### Table of calculated density, mean nearest-neighbour distance, formation energy and minimum direct gap for crystals of three elements

Calculations with PBE, carried out in VASP, provided the density, mean nearest-neighbour distance, formation energy and minimum direct gap of the 9 crystals of three elements given in the table.

| crystal | structure | density (g/cm³) | mean nearest-neighbour distance (Å) | formation energy (eV/atom) | minimum direct gap (eV) |
|---|---|---|---|---|---|
| Al2GaF9 | P-3m1 | 3.213 | 1.829 | -3.210 | 6.1 |
| NbAlO4 | Imm2 | 3.004 | 1.836 | -2.823 | 3.7 |
| Ga2PbO4 | Ama2 | 6.141 | 1.926 | -1.668 | 3.5 |
| Al2HgS4 | P-42m | 3.909 | 2.331 | -0.802 | 1.6 |
| MgCdTe2 | Pmn2_1 | 4.595 | 2.830 | -0.663 | 1.4 |
| Cs2BaSi4 | Ima2 | 3.380 | 2.886 | -0.109 | 1.3 |
| Sc5Al2N7 | C2/m | 4.163 | 2.137 | -1.637 | 1.2 |
| GeTe4C | C2 | 4.630 | 2.335 | 0.516 | 0.6 |
| Ru8Si7Ge | R3 | 8.320 | 2.404 | -0.579 | 0.3 |

The densities and minimum direct gaps in the table are broadly anticorrelated: crystals with a higher density mostly show a smaller minimum direct gap. An exception to this trend is Ga2PbO4: its density is higher than that of Cs2BaSi4 (6.141 g/cm³ vs 3.380 g/cm³), yet its minimum direct gap is larger (3.5 eV vs 1.3 eV).